# Table: elastic constant C11 and heat capacity at 300 K, crystals of the Cu3Au type

Below are 7 crystals of the Cu3Au type with their elastic constant C11 and heat capacity at 300 K. All values were calculated in UPET at the PET-OMAD-S level.

| crystal | C11 (GPa) | isobaric heat capacity at 300 K (J/(K·mol of atoms)) |
|---|---|---|
| VRh3 | 422.36 | 24 |
| TaRh3 | 416.71 | 24 |
| NbRh3 | 390.51 | 24 |
| Ag3Sn | 131.44 | 25 |
| Cu3Sn | 154.07 | 26 |
| LaTl3 | 66.74 | 26 |
| LaPb3 | 47.96 | 26 |

Of all entries, VRh3 shows the highest elastic constant C11 (422.36 GPa) and LaPb3 the lowest (47.96 GPa). Where the elastic constant C11 is higher, the heat capacity at 300 K tends to be lower. Cu3Sn goes against this: its elastic constant C11 is higher than that of Ag3Sn (154.07 GPa against 131.44 GPa), yet its heat capacity at 300 K of 26 J/(K·mol of atoms) is higher than the 25 J/(K·mol of atoms) of Ag3Sn. Averaged over the 3 crystals that contain rhodium, the elastic constant C11 is 409.86 GPa. The remaining crystals average 100.05 GPa. In the series VRh3 422.36 GPa, NbRh3 390.51 GPa, TaRh3 416.71 GPa, where a single element is exchanged down its group, the elastic constant C11 does not move consistently either way.